# Table of maximum atomic spin moment and maximum gap near the Fermi level for point defects in crystals that contain zirconium

Here we collect calculated maximum atomic spin moment and maximum gap near the Fermi level for 9 point defects in crystals that contain zirconium. The calculations used PBE and were run in SIESTA. Before these calculations, the structures were relaxed with a different method, PBEsol.

```
crystal    crystal structure                                       defect  max. spin moment of an atom (μB)  max. gap near the Fermi level (eV)
Li2ZrWO6                  R3   Li vacancy (6-fold site), cell of 39 atoms                             0.111                               3.048
ZrTiPb2O6               P4mm  middle pair of Cl dopants, cell of 30 atoms                             0.720                               2.440
Zr3Ge3N8                  R3                   Sc-doped, cell of 28 atoms                             0.405                               1.811
Li4ZrO4                 Cmcm                                      12.5% N                             0.722                               2.964
Ba2ZrTiO6               P4mm                   As-doped, cell of 40 atoms                             0.621                               0.896
Zr3HfO8                P-4m2                                      6.25% N                             0.517                               2.879
Zr3Si3N8                  R3             F interstitial, cell of 29 atoms                             0.424                               1.239
ZrHf3O8                 Pmm2   Hf vacancy (site 1 of 2), cell of 23 atoms                             0.626                               3.678
ZrHfGe2O8                I-4                   Al-doped, cell of 24 atoms                             0.124                               3.957
```

The maximum atomic spin moment is largest for Li4ZrO4 with 12.5% N (0.722 μB) and smallest for the Li vacancy in Li2ZrWO6 (0.111 μB). The maximum atomic spin moment and the maximum gap near the Fermi level do not appear to be related in any clear way for these crystals. With maximum atomic spin moments of 0.621 μB and 0.626 μB, As-doped Ba2ZrTiO6 and the Hf vacancy in ZrHf3O8 are hardly different in this respect. Their maximum gaps near the Fermi level, 0.896 eV and 3.678 eV, are clearly apart.